Computed maximum gap near the Fermi level, maximum shift of a host atom and outward shift of the neighbours for point defects in crystals that contain cadmium

What we had here were 12 point defects in crystals that contain cadmium, and for each of them we calculated the maximum gap near the Fermi level, maximum shift of a host atom and outward shift of the neighbours with PBEsol, using the unnamed code.

```
crystal,crystal structure,defect,max. gap near the Fermi level (eV),max. shift of a host atom (Å),mean outward shift of neighbours (Å)
MgZnCdTe3,P3m1,"Te vacancy (next to 4 Mg), cell of 47 atoms",1.01,0.6,-0.373
MgZn2Cd2Te5,R3m,"Te vacancy (next to 1 Mg and 3 Zn), cell of 29 atoms",0.96,1.0,-0.302
Cd7HgTe2Se6,Amm2,"Se vacancy (site 4 of 4), cell of 31 atoms",0.71,0.7,-0.282
Zn2CdO3,P6_3mc,"O vacancy (next to 3 Cd and 1 Zn), cell of 47 atoms",0.30,0.3,-0.203
Mg2Cd3Te3Se2,Cm,"Mg vacancy (next to 3 Se and 1 Te), cell of 29 atoms",1.21,0.3,-0.138
Zn2CdTe2S,Cm,"Te vacancy (next to 2 Cd and 2 Zn), cell of 35 atoms",1.14,0.8,-0.127
Cd2TeSe,Cm,"Se-on-Te antisite (site 1 of 3), cell of 24 atoms",0.28,0.2,-0.124
MnCdSe2,Cm,"Mn-on-Cd antisite, cell of 32 atoms",0.72,0.1,-0.123
SrCaCd4P4,C2/m,"P vacancy (next to 2 Ca, 4 Cd and 1 Sr), cell of 29 atoms",0.53,0.3,-0.074
CaCdSi2O6,C2/c,"Cd-on-Ca antisite, cell of 40 atoms",3.16,0.1,-0.028
Mg3Cd3Te2S4,Pm,"Cd-on-Mg antisite (site 1 of 3), cell of 48 atoms",0.91,0.1,0.061
MgZnCd2S4,Pm,"Cd-on-Zn antisite, cell of 32 atoms",1.65,0.2,0.163
```

The maximum gaps near the Fermi level and outward shifts of the neighbours in the table did not line up in any clear way. The Cd-on-Ca antisite in CaCdSi2O6 stood out with the largest maximum gap near the Fermi level of the set, 3.16 eV, and the Se-on-Te antisite in Cd2TeSe with the smallest maximum gap near the Fermi level, 0.28 eV.